The volume per atom and density in the following table were computed in the unnamed plane-wave code with PBE, for 12 crystals that contain lithium. The mean atomic mass needs no calculation of this kind, since it follows from the formula of each crystal.

| crystal | structure | volume per atom (Å³) | mean atomic mass (u) | density (g/cm³) |
|---|---|---|---|---|
| LiAg4 | Pm-3m | 27.48 | 88 | 5.30 |
| Li2Sn | P6/mmm | 18.88 | 44 | 3.89 |
| Li3Sb | Fm-3m | 17.52 | 36 | 3.38 |
| Li3Sb | P6/mmm | 27.08 | 36 | 2.19 |
| LiGeN | Immm | 19.02 | 31 | 2.72 |
| KLi | rock salt | 51.35 | 23 | 0.74 |
| LiBeS3 | P4mm | 17.90 | 22 | 2.08 |
| Li7Sb | Fm-3m | 18.84 | 21 | 1.88 |
| LiSi2B3 | R-3m | 12.15 | 16 | 2.18 |
| Li2P | I4/mmm | 16.56 | 15 | 1.50 |
| LiBe2 | CdI2 type | 9.38 | 8 | 1.47 |
| Li3H2 | C2/m | 10.19 | 5 | 0.74 |

- Looking down the columns, the crystals with the higher mean atomic mass usually also have the larger volume per atom.
- Compare Li2Sn and KLi: the mean atomic mass is higher for Li2Sn (44 u, against 23 u), but the volume per atom is smaller (18.88 Å³, against 51.35 Å³).
- Li3Sb (Fm-3m) and Li7Sb go against the tendency as well: Li3Sb (Fm-3m) has the higher mean atomic mass (36 u against 21 u), yet its volume per atom of 17.52 Å³ is smaller than the 18.84 Å³ of Li7Sb.
- Of all the crystals here, KLi has the largest volume per atom (51.35 Å³), while LiBe2 has the smallest (9.38 Å³).